### Results for point defects in crystals that contain tantalum, outward shift of the neighbours, maximum shift of a host atom and defect formation energy

Below are the outward shift of the neighbours, maximum shift of a host atom and defect formation energy for 10 point defects in crystals that contain tantalum, calculated with PBE+D3(BJ) as implemented in VASP.

| crystal | crystal structure | defect | mean outward shift of neighbours (Å) | max. shift of a host atom (Å) | defect formation energy (eV) |
|---|---|---|---|---|---|
| TaWMo2Se8 | Pmm2 | W-on-Mo antisite (site 2 of 2), cell of 24 atoms | 0.00 | 0.006 | 0.38 |
| TaPtSe2S2 | P-3m1 | S vacancy, cell of 23 atoms | −0.01 | 0.036 | 2.05 |
| TaWMo2S8 | Pmm2 | S-on-Mo antisite (site 2 of 2), cell of 24 atoms | 0.04 | 0.056 | 5.63 |
| TaMo3S8 | Pmm2 | S-on-Mo antisite (site 2 of 3), cell of 24 atoms | 0.04 | 0.066 | 5.63 |
| TaWSeS3 | P3m1 | Se-on-Ta antisite, cell of 24 atoms | 0.10 | 0.126 | 4.91 |
| TaPt3Se7S | P3m1 | Pt vacancy (site 3 of 3), cell of 35 atoms | −0.01 | 0.139 | 3.02 |
| Ta2PdS6 | C2/m | S vacancy (site 1 of 3), cell of 26 atoms | 0.14 | 0.264 | 2.10 |
| Ti3TaSe8 | P-3m1 | Se vacancy (site 2 of 4), cell of 35 atoms | 0.27 | 0.300 | 2.42 |
| HfTaSe2S2 | Pm | S vacancy (next to 1 Hf and 2 Ta), cell of 23 atoms | 0.41 | 0.448 | 3.24 |
| TaMoTe2S2 | P-6m2 | S vacancy, cell of 23 atoms | 0.18 | 0.460 | 3.40 |

Crystals with a larger maximum shift of a host atom tend to have a larger outward shift of the neighbours as well, though the trend is not strict. One pair that goes against the trend is the Pt vacancy in TaPt3Se7S and the S-on-Mo antisite in TaWMo2S8. The maximum shift of a host atom is 0.139 Å for the Pt vacancy in TaPt3Se7S and 0.056 Å for the S-on-Mo antisite in TaWMo2S8, while the outward shift of the neighbours is −0.01 Å and 0.04 Å, so the outward shift of the neighbours of the Pt vacancy in TaPt3Se7S is smaller despite its larger maximum shift of a host atom.

The defects are neutral, and their energies refer to atoms exchanged with the pure elements.